# Computed electron affinity, ionisation energy and minimum direct gap for a set of films with (110) faces

The following table contains the calculated electron affinity, ionisation energy and minimum direct gap for 8 films with (110) faces. All values were obtained with PBE0@PBE in GPAW 26.7.0. The geometries used here were taken from earlier relaxations with r2SCAN.

```
crystal        crystal structure   film  electron affinity (eV)  ionisation energy (eV)  minimum direct gap (eV)
AlN(110)             zinc blende  6.2 Å                    2.53                    7.04                     4.71
SiO2(110)                  I-42d  5.3 Å                    2.33                    9.14                     6.81
H4BrN(110)                 P-43m  5.6 Å                    1.24                    6.95                     5.71
Na3BrCl2(110)             I4/mmm  8.6 Å                    1.19                    7.85                     6.71
LiSi2N3(110)              Cmc2_1  4.6 Å                    1.19                    6.45                     5.48
CdSe(110)            zinc blende  6.5 Å                    3.61                    6.59                     2.98
HfSiO4(110)             I4_1/amd  7.0 Å                    2.64                    9.51                     6.86
ZnF2(110)                 rutile  6.8 Å                    4.16                   10.87                     6.71
```

In most cases, a larger minimum direct gap was accompanied by a higher ionisation energy. Compared with ZnF2(110), SiO2(110) had a larger minimum direct gap (6.81 eV against 6.71 eV) but a lower ionisation energy (9.14 eV against 10.87 eV), contrary to the trend. With 6.86 eV, HfSiO4(110) showed the largest minimum direct gap of all entries. At the other end, the minimum direct gap of CdSe(110) was 2.98 eV.